Table of maximum gap near the Fermi level and substitution energy for sulfur-doped crystals that contain nitrogen

13 sulfur-doped crystals that contain nitrogen with their maximum gap near the Fermi level and substitution energy, calculated with PBEsol in Quantum ESPRESSO.

| crystal | crystal structure | defect | max. gap near the Fermi level (eV) | substitution energy (eV) |
|---|---|---|---|---|
| BeSiN2 | Pna2_1 | S-doped, cell of 64 atoms | 3.483 | 5.21 |
| Al2GaN3 | Cmc2_1 | S-doped, cell of 36 atoms | 3.041 | 3.56 |
| Si3N4 | P6_3/m | S-doped, cell of 42 atoms | 2.794 | 5.56 |
| SiGe5N8 | Cc | S-doped, cell of 28 atoms | 2.325 | 2.44 |
| LaBN2 | P-1 | S-doped, cell of 24 atoms | 1.818 | 1.65 |
| Si5GeN8 | I-4 | S-doped, cell of 28 atoms | 1.571 | 4.47 |
| NaNO2 | Imm2 | S-doped, cell of 32 atoms | 1.350 | −1.45 |
| YScInN3 | Cm | S-doped, cell of 24 atoms | 0.938 | 1.11 |
| Sc2InN3 | P-3m1 | S-doped, cell of 24 atoms | 0.812 | 1.38 |
| ScAlN2 | R-3m | S-doped, cell of 28 atoms | 0.787 | 2.32 |
| Sc2AlInN4 | I4/mmm | S-doped, cell of 32 atoms | 0.458 | 1.79 |
| YSc2InN4 | I4/mmm | S-doped, cell of 32 atoms | 0.433 | 0.58 |
| GaInN2 | P3m1 | S-doped, +1% biaxial strain in the (0001) plane, cell of 36 atoms | 0.209 | 0.97 |

Substitution energy is highest for S-doped Si3N4 (5.56 eV) and lowest for S-doped NaNO2 (−1.45 eV). Mostly, a crystal with a larger maximum gap near the Fermi level also has a higher substitution energy. An exception is S-doped NaNO2: its maximum gap near the Fermi level is larger than that of S-doped Sc2AlInN4 (1.350 eV against 0.458 eV), yet its substitution energy is lower (−1.45 eV against 1.79 eV). For the 4 crystals that contain silicon, the mean substitution energy is 4.42 eV, compared with 1.32 eV for the rest.

The energies given are for neutral defects, where atoms are exchanged with the pure elements.